**Calculated density, lattice parameter c and Young's modulus for a set of crystals of space group Pmmm that contain gallium**

MACE calculations with MACE-MPA-0 give the density, lattice parameter c and Young's modulus of the 10 crystals of space group Pmmm that contain gallium listed here.

| crystal | density (g/cm³) | c (Å) | Young's modulus (GPa) |
|---|---|---|---|
| ScTaGa2 | 8.792 | 5.81 | 155 |
| Ti4AlGa3 | 5.623 | 7.98 | 178 |
| ScNbGa2 | 6.646 | 5.81 | 146 |
| ScVGa2 | 5.997 | 5.67 | 127 |
| BaSrGa4 | 5.032 | 7.63 | 64 |
| Mn2GaPt | 10.872 | 5.44 | 163 |
| TiMnGa2 | 6.810 | 5.54 | 147 |
| ScZrGa2 | 6.079 | 6.13 | 126 |
| TaGaNi3Cu3 | 10.240 | 7.17 | 150 |
| Ti4Al3Ga | 4.438 | 8.09 | 179 |

The density is highest for Mn2GaPt, at 10.872 g/cm³, and lowest for Ti4Al3Ga, at 4.438 g/cm³. Crystals with a higher density mostly have a smaller lattice parameter c. An exception is TaGaNi3Cu3: its density is higher than that of ScVGa2 (10.240 g/cm³ against 5.997 g/cm³), yet its lattice parameter c is larger (7.17 Å against 5.67 Å). A mean density of 5.624 g/cm³ holds for the 3 crystals that contain titanium, compared with 7.665 g/cm³ for the others. Down the group, the density rises at each step: ScVGa2 5.997 g/cm³, ScNbGa2 6.646 g/cm³, ScTaGa2 8.792 g/cm³.